I run B3LYP calculations in VASP for 7 point defects in crystals that contain antimony, and the table shows the resulting maximum atomic spin moment and maximum gap near the Fermi level. The structures come from an earlier relaxation with PBE, not with the method used here.

| crystal | crystal structure | defect | max. spin moment of an atom (μB) | max. gap near the Fermi level (eV) |
|---|---|---|---|---|
| InSb | wurtzite | In vacancy, cell of 35 atoms | 0.1 | 0.41 |
| Ga2InSb3 | Imm2 | Ga-on-Sb antisite (next to 2 Ga and 2 In), cell of 30 atoms | 0.1 | 0.54 |
| CoSbS | P2_13 | S-on-Co antisite, cell of 24 atoms | 0.4 | 0.57 |
| GaInSbAs | R3m | Sb vacancy, cell of 27 atoms | 0.1 | 0.62 |
| Mg3Sb2 | P-3m1 | Sb vacancy, cell of 29 atoms | 0.0 | 0.69 |
| K3Au3Sb2 | R-3m | Cd-doped, cell of 32 atoms | 0.0 | 1.08 |
| Ba2LaSbO6 | R-3 | F-doped, cell of 40 atoms | 0.3 | 2.34 |

Between the maximum gap near the Fermi level and the maximum atomic spin moment, this table shows no clear relation. The In vacancy in InSb has the smallest maximum gap near the Fermi level, 0.41 eV, and F-doped Ba2LaSbO6 the largest, 2.34 eV.